The band gap, electron affinity and ionisation energy shown here were obtained from PBEsol calculations in GPAW for 18 films that contain tin.

| crystal | crystal structure | film | band gap (eV) | electron affinity (eV) | ionisation energy (eV) |
|---|---|---|---|---|---|
| SnPbTe2(110) | – | 10 Å, Sn at the surface | 0.23 | 3.87 | 4.1 |
| Sn2Sb2Te4Se(010) | Cm | 6.1 Å | 0.50 | 3.76 | 4.3 |
| SnPbSeS(11-20) | R3m | 10.5 Å | 0.41 | 3.92 | 4.3 |
| SnPb2Te2Se(10-10) | P-3m1 | 11.5 Å | 0.30 | 4.12 | 4.4 |
| NaSnSb(10-10) | P6_3mc | 3.7 Å | 0.53 | 4.10 | 4.6 |
| GeSn(11-20) | R-3m | 6.5 Å, H-capped | 0.83 | 3.84 | 4.7 |
| Sn2TeS(11-20) | R-3m | 4.3 Å | 1.10 | 3.70 | 4.8 |
| ZnSnTeC(11-20) | R3m | 7.6 Å | 0.46 | 4.38 | 4.8 |
| Ge2SnSe2S(11-20) | P3m1 | 4.0 Å | 1.06 | 3.81 | 4.9 |
| GeSnN2(010) | Ima2 | 3.8 Å | 0.88 | 4.14 | 5.0 |
| Cs2SnI4Br2(110) | Imm2 | 6.6 Å | 0.78 | 4.94 | 5.7 |
| Hf3Sn3Se2S10(110) | – | 8 Å, Se at the surface | 0.73 | 5.32 | 6.0 |
| MgGe3SnO8(100) | – | 10 Å, Sn at the surface | 3.35 | 2.77 | 6.1 |
| Sr2TiSnO6(100) | I4/m | 11.2 Å | 2.77 | 3.56 | 6.3 |
| Mg2SnO4(010) | Pbam | 14.7 Å | 3.03 | 3.72 | 6.7 |
| SnO2(110) | I4_1/amd | 7.1 Å | 1.59 | 5.20 | 6.8 |
| MgSnO3(001) | C2/m | 18.1 Å | 1.97 | 5.13 | 7.1 |
| HfSnO4(010) | P2_1/c | 4.8 Å | 2.38 | 5.41 | 7.8 |

The highest ionisation energy in the table was found for HfSnO4(010), at 7.8 eV, while the lowest ionisation energy was that of SnPbTe2(110), at 4.1 eV. Crystals with a higher ionisation energy tended to have a larger band gap as well. An exception to this was Hf3Sn3Se2S10(110): its ionisation energy (6.0 eV) was higher than that of Sn2TeS(11-20) (4.8 eV), but its band gap (0.73 eV) was smaller than that of Sn2TeS(11-20) (1.10 eV). The mean ionisation energy was 6.8 eV for the 6 crystals that contain oxygen and 4.8 eV for the remaining ones.